## Crystals of space group P3m1: shear modulus, elastic constant C33 and formation energy

The shear modulus, elastic constant C33 and formation energy of 13 crystals of space group P3m1 were calculated with PBE in the unnamed plane-wave code and are tabulated below. Unlike the other quantities, the mean atomic mass is taken from the formula rather than calculated.

| crystal | shear modulus (GPa) | C33 (GPa) | mean atomic mass (u) | formation energy (eV/atom) |
|---|---|---|---|---|
| Ge2Pb3C | 18 | 80.56 | 130 | 0.77 |
| InBP2 | 43 | 245.82 | 47 | 0.16 |
| LaY | 20 | 66.77 | 114 | 0.01 |
| InB3N4 | 140 | 574.20 | 25 | −0.20 |
| AlGa2As2N | 33 | 177.90 | 55 | −0.23 |
| AlGaIn2As4 | 30 | 117.84 | 78 | −0.29 |
| MgGeN2 | 70 | 262.77 | 31 | −0.34 |
| CdHgS2 | 16 | 83.80 | 94 | −0.40 |
| AlBAsN | 102 | 330.25 | 32 | −0.53 |
| MgZn2Se3 | 22 | 95.56 | 65 | −0.88 |
| MgZn2S3 | 27 | 117.90 | 42 | −1.01 |
| Mg6TeSe4S | 15 | 66.92 | 52 | −1.21 |
| MgZn2O3 | 43 | 213.80 | 34 | −1.82 |

A higher elastic constant C33 tends to go with a higher shear modulus. CdHgS2 departs from this: its elastic constant C33 is higher than that of LaY (83.80 GPa against 66.77 GPa), yet its shear modulus is lower (16 GPa against 20 GPa). The elastic constant C33 decreases steadily down the group: MgZn2O3 213.80 GPa, MgZn2S3 117.90 GPa, MgZn2Se3 95.56 GPa.